# Gap between filled and empty levels, outward shift of the neighbours, maximum shift of a host atom and defect formation energy across a set of tellurium vacancies

For 11 tellurium vacancies the table gives gap between filled and empty levels, outward shift of the neighbours, maximum shift of a host atom and defect formation energy. The numbers were calculated with PBE+D3(BJ), run in GPAW.

```
crystal      crystal structure                                                                   defect  gap between filled and empty levels (eV)  mean outward shift of neighbours (Å)  max. shift of a host atom (Å)  defect formation energy (eV)
Mo2TeSe3                  Pmm2                                             Te vacancy, cell of 23 atoms                                      0.21                                -0.088                          0.111                          2.63
WMo3Te2Se6                P3m1                               Te vacancy (site 2 of 2), cell of 35 atoms                                      0.07                                -0.053                          0.058                          2.30
Ga2TeSe                     Cm                               Te vacancy (site 2 of 3), cell of 35 atoms                                      0.57                                -0.335                          0.585                          2.28
GaInTe2                  P-6m2                              Te vacancy (next to 3 Ga), cell of 31 atoms                                      0.45                                 0.846                          0.879                          2.11
Mo2TeSeS2                 P3m1                                             Te vacancy, cell of 23 atoms                                      0.00                                -0.055                          0.085                          1.97
WMoTe2S2                 P-6m2  Te vacancy, −0.75% biaxial strain in the (0001) plane, cell of 23 atoms                                      0.00                                -0.087                          0.122                          1.91
Mo4Te3SeS4                P3m1                               Te vacancy (site 2 of 3), cell of 35 atoms                                      0.04                                -0.086                          0.100                          1.85
WTeS                     P-3m1  Te vacancy, −2.25% biaxial strain in the (0001) plane, cell of 23 atoms                                      0.09                                -0.096                          0.126                          1.74
WMoTeS3                   P3m1                                             Te vacancy, cell of 23 atoms                                      0.09                                -0.065                          0.088                          1.73
Bi4Te3S3                    Cm                              Te vacancy (next to 6 Bi), cell of 29 atoms                                      0.37                                -0.200                          0.416                          1.56
Ga8Te3Se3S2               P3m1                               Te vacancy (site 1 of 3), cell of 47 atoms                                      0.37                                -0.547                          0.557                          1.53
```

Averaged over the 3 crystals that contain gallium, the gap between filled and empty levels is 0.46 eV, against 0.11 eV for the rest. Sort by maximum shift of a host atom and the gap between filled and empty levels mostly climbs along, though a few crystals step out of line. Take the Te vacancy in WMoTe2S2 and the Te vacancy in WMoTeS3: the maximum shift of a host atom is larger for the Te vacancy in WMoTe2S2 (0.122 Å against 0.088 Å), but the gap between filled and empty levels is smaller (0.00 eV against 0.09 eV).

We treat the defects as neutral, with energies for atoms exchanged with the pure elements.